**Crystals of space group P-3m1: band gap and effective electron mass**

Below are the band gap and effective electron mass of 13 crystals of space group P-3m1, all calculated in SIESTA 5.4.2 at the optB88-vdW level.

<table>
<tr><th>crystal</th><th>band gap (eV)</th><th>electron mass (mₑ)</th></tr>
<tr><td>LaYAl2O6</td><td>3.43</td><td>0.41</td></tr>
<tr><td>Ba3HfTi2O9</td><td>2.11</td><td>0.65</td></tr>
<tr><td>ZnCdSe2</td><td>0.80</td><td>0.10</td></tr>
<tr><td>CdZnS2</td><td>1.04</td><td>0.23</td></tr>
<tr><td>Ba3Hf2TiO9</td><td>2.58</td><td>0.70</td></tr>
<tr><td>Sc2InN3</td><td>1.07</td><td>0.52</td></tr>
<tr><td>Sc4GeTe7</td><td>0.58</td><td>0.75</td></tr>
<tr><td>YScAl2O6</td><td>3.93</td><td>0.43</td></tr>
<tr><td>Na2CuCl3</td><td>1.96</td><td>0.37</td></tr>
<tr><td>Y2InN3</td><td>1.34</td><td>0.42</td></tr>
<tr><td>Mg2ZnO3</td><td>3.05</td><td>0.30</td></tr>
<tr><td>K3NaS2O8</td><td>5.42</td><td>0.50</td></tr>
<tr><td>Al2InN3</td><td>2.10</td><td>0.36</td></tr>
</table>

Sorting by effective electron mass gives no clear order in band gap. For the 6 crystals that contain oxygen, the band gap averages 3.42 eV. For the others it averages 1.27 eV.

Some of these crystals exist only on paper, and calculations like these do not show which of them can be made.